This table collects calculated electron affinity, ionisation energy and band gap for 9 films that contain oxygen, obtained with r2SCAN in VASP 6.6.1.

```
crystal         crystal structure    film  electron affinity (eV)  ionisation energy (eV)  band gap (eV)
SiGeO4(001)                    C2   6.3 Å                    4.78                     8.4          3.569
SnSiO4(110)                C222_1  15.4 Å                    5.42                     8.7          3.265
NaIO4(001)                 I4_1/a   5.7 Å                    5.51                     8.7          3.143
CaTiO3(001)                  Pnma  10.7 Å                    3.29                     6.4          3.113
MgV2O6(010)                  C2/m   3.5 Å                    4.90                     7.8          2.878
Th2CeO6(001)                 Immm  17.5 Å                    2.70                     4.6          1.916
Na2HfZnO4(010)               C2/m   4.7 Å                    2.51                     4.1          1.574
Mg2ZnHgO4(010)               Amm2  15.9 Å                    5.05                     5.8          0.767
In2O3(010)                   Pbcn  11.0 Å                    5.85                     6.6          0.730
```

Of all entries, SiGeO4(001) has the largest band gap, 3.569 eV, and In2O3(010) the smallest, 0.730 eV. Where the band gap is larger, the ionisation energy is usually higher too. Against this tendency, Th2CeO6(001) combines a larger band gap than In2O3(010) (1.916 eV against 0.730 eV) with an ionisation energy that is lower (4.6 eV against 6.6 eV). The ionisation energy of NaIO4(001) is 8.7 eV and that of CaTiO3(001) is 6.4 eV, although their band gap is nearly the same: 3.143 eV against 3.113 eV.